## Results for point defects in crystals that contain sulfur: density of states near the Fermi level and defect formation energy

Below are 12 point defects in crystals that contain sulfur. For each, the density of states near the Fermi level and defect formation energy were calculated with PBE+D3(BJ), using VASP 6.6.1.

| crystal | crystal structure | defect | DOS within 0.4 eV of the Fermi level (states/eV per atom) | defect formation energy (eV) |
|---|---|---|---|---|
| W2MoSnS8 | P3m1 | S vacancy (site 6 of 8), cell of 35 atoms | 0.16 | 3.547 |
| Hf2TeSe2S | P3m1 | S-on-Hf antisite (next to 3 Se and 3 Te), cell of 24 atoms | 0.17 | 3.989 |
| PtSeS | P-3m1 | S interstitial, cell of 25 atoms | 0.18 | 2.594 |
| Pt3Se4S2 | P-3m1 | Pt-on-Se antisite (site 2 of 2), cell of 36 atoms | 0.21 | 0.989 |
| TaMoS4 | P-6m2 | H interstitial, cell of 25 atoms | 0.22 | 0.046 |
| TaNbPdS6 | Cm | Pd interstitial, cell of 28 atoms | 0.24 | -0.047 |
| HfPtSe3S | P3m1 | Hf vacancy, cell of 23 atoms | 0.30 | 6.535 |
| Pt2Sn2Se7S | P3m1 | Pt vacancy (next to 3 S and 3 Se), cell of 35 atoms | 0.33 | 3.408 |
| VMoSe2S2 | P-6m2 | H interstitial, cell of 25 atoms | 0.34 | -0.115 |
| TaWS4 | P-3m1 | W vacancy, cell of 35 atoms | 0.37 | 5.813 |
| TiMoSe2S2 | P-6m2 | S-on-Mo antisite, cell of 24 atoms | 0.49 | 4.396 |
| ReSnS4 | P-6m2 | Sn vacancy, cell of 23 atoms | 0.56 | 3.156 |

Of all entries, the Sn vacancy in ReSnS4 has the highest density of states near the Fermi level (0.56 states/eV per atom). At the other end stands the S vacancy in W2MoSnS8, with 0.16 states/eV per atom. No clear connection between the density of states near the Fermi level and the defect formation energy can be seen here. The defects are neutral. Their energies refer to atoms exchanged with the pure elements.